**Computed band gaps for crystals of space group Cm**

Below are calculated values for 9 crystals of space group Cm. The table gives the band gaps, computed with HSE06 in VASP. Before these calculations, the structures had been relaxed with PBE. The formula alone gives the mean atomic mass. No calculation was needed for it.

| crystal | band gap (eV) | mean atomic mass (u) |
|---|---|---|
| AlGa5SbN5 | 0.00 | 47.3 |
| GaIn5As6 | 0.25 | 91.1 |
| Ge2Sn2TeSe3 | 0.29 | 93.4 |
| Mg2Cd6Se5S3 | 1.91 | 75.9 |
| ScInS3 | 2.04 | 51.2 |
| MgZn3Cd2O6 | 2.09 | 45.1 |
| Li3PSeS3 | 3.57 | 28.4 |
| ScInO3 | 3.78 | 41.6 |
| ScAlO3 | 4.90 | 24.0 |

Crystals with a higher mean atomic mass mostly have a smaller band gap. Ge2Sn2TeSe3 and AlGa5SbN5 go against this. Ge2Sn2TeSe3 has a higher mean atomic mass (93.4 u against 47.3 u), yet its band gap is larger (0.29 eV against 0.00 eV). The 3 crystals that contain oxygen have a mean band gap of 3.59 eV. The others have a mean of 1.34 eV.